## Band gap, minimum optical phonon frequency and mean nearest-neighbour distance of crystals of three elements

Below are 9 crystals of three elements. The band gap, minimum optical phonon frequency and mean nearest-neighbour distance in the table come from PBE calculations run in VASP.

| crystal | structure | band gap (eV) | min. optical phonon at Γ (cm⁻¹) | mean nearest-neighbour distance (Å) |
|---|---|---|---|---|
| ScTaS2 | P-6m2 | 0.000 | −53 | 2.509 |
| MnNi2Ge | Heusler | 0.000 | 131 | 2.516 |
| SrZnSi3 | I4mm | 0.000 | 106 | 2.668 |
| ZrHfN2 | C2/m | 0.000 | 118 | 2.265 |
| RbNi2As2 | I4/mmm | 0.000 | 52 | 2.595 |
| Ni2CuIr | Pmmm | 0.000 | 110 | 2.568 |
| Mg4SiGe | R-3m | 0.167 | 98 | 2.759 |
| W3MoO12 | R-3 | 0.401 | −327 | 1.913 |
| Rb3NaH4 | Pmmm | 2.389 | −250 | 2.793 |

The minimum optical phonon frequency ranges from −327 cm⁻¹ for W3MoO12 up to 131 cm⁻¹ for MnNi2Ge. There is a tendency for the band gap to be smaller where the minimum optical phonon frequency is higher.

Compare Mg4SiGe with ScTaS2: at 98 cm⁻¹ against −53 cm⁻¹, the minimum optical phonon frequency of Mg4SiGe is higher, while its band gap of 0.167 eV is larger than the 0.000 eV of ScTaS2. The mean minimum optical phonon frequency is 98 cm⁻¹ among the 3 crystals that contain nickel and −51 cm⁻¹ among the others. Read the negative values in the phonon table as imaginary frequencies. An imaginary frequency tells you the structure is not stable in this form.